# Crystals of space group P-43m that contain phosphorus: effective hole mass and lattice parameter a

This table holds calculated effective hole mass and lattice parameter a for 6 crystals of space group P-43m that contain phosphorus. The method is PBEsol, and the program is the unnamed code.

```
crystal  hole mass (mₑ)  a (Å)
AlIn3P4            0.22   5.77
AlGa3P4            0.24   5.45
Al4As3P            0.26   5.62
AlB3P4             0.29   4.78
Al4AsP3            0.31   5.52
B4PN3              0.41   3.87
```

Of all entries, B4PN3 has the largest effective hole mass (0.41 mₑ) and AlIn3P4 the smallest (0.22 mₑ). A larger lattice parameter a tends to go with a smaller effective hole mass. Al4As3P and AlGa3P4 break the pattern. The lattice parameter a of Al4As3P is larger (5.62 Å against 5.45 Å), but its effective hole mass is larger (0.26 mₑ against 0.24 mₑ).